**Reading a table of crystals that contain niobium: density, density of states near the Fermi level and volume per atom**

For this exercise we take 11 crystals that contain niobium and tabulate their density, density of states near the Fermi level and volume per atom. Every value was calculated with r2SCAN, using VASP.

| crystal | structure | density (g/cm³) | DOS within 0.2 eV of the Fermi level (states/eV per atom) | volume per atom (Å³) |
|---|---|---|---|---|
| SrNb2SnO6 | P4/mmm | 6.14 | 0.339 | 13.2 |
| KNb2BiO6 | I-42m | 6.79 | 0.341 | 13.0 |
| Nb4VC2N3 | P-6m2 | 7.46 | 0.495 | 10.9 |
| Zr3NbN4 | Pm-3m | 7.48 | 0.403 | 11.7 |
| Nb3MoN4 | Pmm2 | 8.39 | 0.256 | 10.7 |
| NbAg5Sn2 | Pmm2 | 9.52 | 0.501 | 19.0 |
| TiTaNb2Co4 | Amm2 | 9.92 | 0.810 | 13.6 |
| Nb6AuPt | Pm-3 | 11.27 | 1.151 | 17.5 |
| TaNbMo3 | R3m | 11.28 | 0.475 | 16.5 |
| HfTaNbN3 | Amm2 | 12.28 | 0.416 | 11.1 |
| Nb3AlPtW3 | R3 | 13.32 | 1.123 | 16.4 |

- No crystal in the table exceeds the density of states near the Fermi level of Nb6AuPt, which is 1.151 states/eV per atom, and none falls below that of Nb3MoN4, which is 0.256 states/eV per atom.
- The density of states near the Fermi level and the volume per atom broadly rise together: the crystals with a higher density of states near the Fermi level are, for the most part, those with a larger volume per atom.
- Compare Nb4VC2N3 with SrNb2SnO6. The density of states near the Fermi level of Nb4VC2N3 is higher (0.495 states/eV per atom against 0.339 states/eV per atom), while its volume per atom is smaller (10.9 Å³ against 13.2 Å³).
- The density of states near the Fermi level hardly distinguishes Nb4VC2N3 (0.495 states/eV per atom) from NbAg5Sn2 (0.501 states/eV per atom), yet their volumes per atom differ markedly, at 10.9 Å³ and 19.0 Å³.